The 13 films with (11-20) faces in the table are listed with their work function and density of states near the Fermi level. These were obtained from calculations with HSE06 in the unnamed code. The crystal structures had been relaxed with r2SCAN beforehand.

```
crystal          crystal structure    film  work function (eV)  DOS within 0.2 eV of the Fermi level (states/eV per atom)
VSi2(11-20)                 P6_222   7.5 Å                 4.4                                                       0.39
NbWSi2C4(11-20)               P3m1   4.7 Å                 4.3                                                       0.15
TiSe(11-20)              NiAs type   8.4 Å                 3.7                                                       0.39
SrPt2Si(11-20)              P6_222  10.3 Å                 3.7                                                       0.25
ScInCu(11-20)             P6_3/mmc   9.0 Å                 4.3                                                       0.59
Sc3S2(11-20)                  R-3m   7.1 Å                 3.0                                                       0.57
SrPdP(11-20)              P6_3/mmc  10.2 Å                 3.7                                                       0.54
VGe2(11-20)                 P6_222   6.3 Å                 4.1                                                       0.32
Ti2GaC(11-20)             P6_3/mmc   7.6 Å                 3.0                                                       0.49
YZrN2(11-20)                  R-3m  13.2 Å                 2.1                                                       0.29
Ta6Nb(11-20)                   R-3  12.3 Å                 4.2                                                       1.08
Al3Cu3Ag(11-20)                R3m   6.9 Å                 4.1                                                       0.29
NbS(11-20)               NiAs type   6.5 Å                 3.9                                                       0.38
```

Highest value of work function: VSi2(11-20), 4.4 eV. Lowest value: YZrN2(11-20), 2.1 eV. In this table, the density of states near the Fermi level and the work function show no clear relation.